All values in the table come from HSE06 calculations in VASP, and they cover the ionisation energy and minimum direct gap of 11 films with (11-20) faces. Before these calculations, I relaxed the structures with PBE.

\begin{tabular}{lrrrr}
\hline
crystal & crystal structure & film & ionisation energy (eV) & minimum direct gap (eV) \\
\hline
MgCd2Te3(11-20) & P3m1 & 4.6 Å & 6.09 & 3.0 \\
Cd2SeS(11-20) & R3m & 4.3 Å & 6.47 & 2.9 \\
ScAlN2(11-20) & P3m1 & 5.0 Å & 4.89 & 2.8 \\
ZnHgTeSe(11-20) & R3m & 4.4 Å & 6.00 & 2.5 \\
Mg2AsI(11-20) & R3m & 8.8 Å & 5.54 & 2.1 \\
Si3Sn(11-20) & R3m & 8.1 Å, H-capped & 5.07 & 1.8 \\
GaAlSb2(11-20) & R3m & 8.8 Å & 5.09 & 1.6 \\
Al4SbAsP2(11-20) & R3m & 10.1 Å & 5.39 & 1.5 \\
GaInSb2(11-20) & R3m & 6.8 Å & 4.97 & 1.0 \\
K4ZnP2(11-20) & R-3m & 5.7 Å & 2.33 & 1.0 \\
MgZrN2(11-20) & R-3m & 4.8 Å & 3.91 & 0.9 \\
\hline
\end{tabular}

The highest ionisation energy belongs to Cd2SeS(11-20) (6.47 eV), while K4ZnP2(11-20) has the lowest (2.33 eV). On the whole, the ionisation energy rises with the minimum direct gap in this table. ScAlN2(11-20) doesn't follow this. Its minimum direct gap is larger than that of Al4SbAsP2(11-20) (2.8 eV against 1.5 eV), yet its ionisation energy, 4.89 eV, is lower than the 5.39 eV of Al4SbAsP2(11-20).